### Elastic constant C12, longitudinal speed of sound, Poisson's ratio and estimated Vickers hardness calculated for crystals of space group P3m1 that contain phosphorus

We calculated the elastic constant C12, longitudinal speed of sound, Poisson's ratio and estimated Vickers hardness of 13 crystals of space group P3m1 that contain phosphorus with PET-OMAD-S in UPET. The results are collected in the table.

| crystal | C12 (GPa) | longitudinal speed of sound (km/s) | Poisson's ratio | estimated Vickers hardness (GPa) |
|---|---|---|---|---|
| B3AsPN | 129 | 8.95 | 0.24 | 17 |
| Al5GaPN5 | 112 | 8.75 | 0.28 | 13 |
| Al2Ga4PN5 | 111 | 7.34 | 0.28 | 12 |
| Al3AsPN | 66 | 6.62 | 0.32 | 5 |
| Ga3AsPN | 61 | 5.32 | 0.29 | 6 |
| Al2B6AsP7 | 56 | 8.45 | 0.25 | 11 |
| AlGaIn4P6 | 52 | 5.13 | 0.29 | 5 |
| Ga2AsP | 51 | 5.09 | 0.26 | 6 |
| AlGa2P3 | 50 | 6.25 | 0.27 | 7 |
| In3AsPN | 50 | 4.38 | 0.33 | 4 |
| In4B2Sb3P3 | 43 | 4.35 | 0.31 | 4 |
| Ga2In4As3P3 | 42 | 4.46 | 0.29 | 4 |
| GaInSbP | 41 | 4.02 | 0.31 | 3 |

Among these crystals, the elastic constant C12 is highest for B3AsPN, at 129 GPa, and lowest for GaInSbP, at 41 GPa. In general, the elastic constant C12 is higher where the longitudinal speed of sound is higher. Al2B6AsP7 does not follow this tendency: its longitudinal speed of sound is higher than that of Al3AsPN (8.45 km/s compared with 6.62 km/s), yet its elastic constant C12 is lower (56 GPa compared with 66 GPa). AlGa2P3 is also an exception: its longitudinal speed of sound is higher than that of AlGaIn4P6 (6.25 km/s against 5.13 km/s), yet its elastic constant C12 is lower (50 GPa against 52 GPa). The mean elastic constant C12 is 88 GPa for the 6 crystals that contain nitrogen and 48 GPa for all others.